## Computed Fermi velocity and density of states near the Fermi level, crystals that contain hafnium

I ran optB88-vdW calculations in VASP for 6 crystals that contain hafnium and collected their Fermi velocity and density of states near the Fermi level in the table below. Before these calculations I had relaxed all crystal structures with PBE. The mean atomic mass column comes straight from the formula, not from the calculations.

| crystal | structure | mean Fermi velocity (×10⁵ m/s) | DOS within 0.2 eV of the Fermi level (states/eV per atom) | mean atomic mass (u) |
|---|---|---|---|---|
| HfTiN2 | P-6m2 | 4.719 | 0.3 | 63.59 |
| ZrHfN2 | P-6m2 | 6.093 | 0.3 | 74.43 |
| HfVN2 | P-6m2 | 3.077 | 0.5 | 64.36 |
| HfRh3 | Cu3Au type | 4.288 | 0.9 | 121.81 |
| BaHfBiSb | R3m | 5.604 | 0.2 | 161.64 |
| HfVAsP | Imm2 | 1.974 | 0.7 | 83.83 |

I get the highest Fermi velocity for ZrHfN2, at 6.093 ×10⁵ m/s, and the lowest Fermi velocity for HfVAsP, at 1.974 ×10⁵ m/s. As a rule in this table, a higher Fermi velocity goes together with a lower density of states near the Fermi level. ZrHfN2 and BaHfBiSb go against this. ZrHfN2 has the higher Fermi velocity of the two, 6.093 ×10⁵ m/s compared with 5.604 ×10⁵ m/s, but its density of states near the Fermi level, 0.3 states/eV per atom, is higher than the 0.2 states/eV per atom of BaHfBiSb.